The following table collects maximum atomic spin moment and degree of spin polarisation near the Fermi level for 17 crystals of four elements. These are calculated values, obtained with r2SCAN using VASP 6.6.1. Before these calculations, the structures had been relaxed with another method, rev-vdW-DF2.

```
crystal      structure  max. spin moment of an atom (μB)  degree of spin polarisation (%)
Cr2PtTe4Se2       P3m1                               3.1                             26.2
CoRuSb2O6         P4mm                               2.7                             60.9
CoIrSb2O6         P4mm                               2.7                             68.9
CoIrBi2O6         P4mm                               2.7                             70.7
InFePBr           P4mm                               2.5                             14.2
CoIrAs2O6         P4mm                               2.4                             18.0
Cr2SiPbO6         P4mm                               2.4                            100.0
VMoP2I2          P-6m2                               1.7                             97.3
CoNiN2Cl2         Amm2                               1.6                              2.8
HfVTe2S2          P2/m                               1.5                             62.4
VSnSe2S2          P3m1                               1.4                             74.2
VSnSe2S2         P-3m1                               1.4                             84.6
HfVSe2S2         P-3m1                               1.4                             83.3
VMoTeSe3          P3m1                               1.2                             27.8
VReTe2Se2        P-6m2                               1.1                             16.0
ReMoTeSe3         P3m1                               0.8                             69.8
CuGeSn2O4           Cm                               0.4                             68.7
```

Of all the crystals listed, Cr2SiPbO6 has the highest degree of spin polarisation near the Fermi level, at 100.0 %. The lowest degree of spin polarisation near the Fermi level belongs to CoNiN2Cl2, at 2.8 %. Knowing the maximum atomic spin moment of a crystal here tells us little about its degree of spin polarisation near the Fermi level. A clear trend appears in CoIrAs2O6 18.0 %, CoIrSb2O6 68.9 %, CoIrBi2O6 70.7 %, where only one element changes down a group: the degree of spin polarisation near the Fermi level increases from each crystal to the next.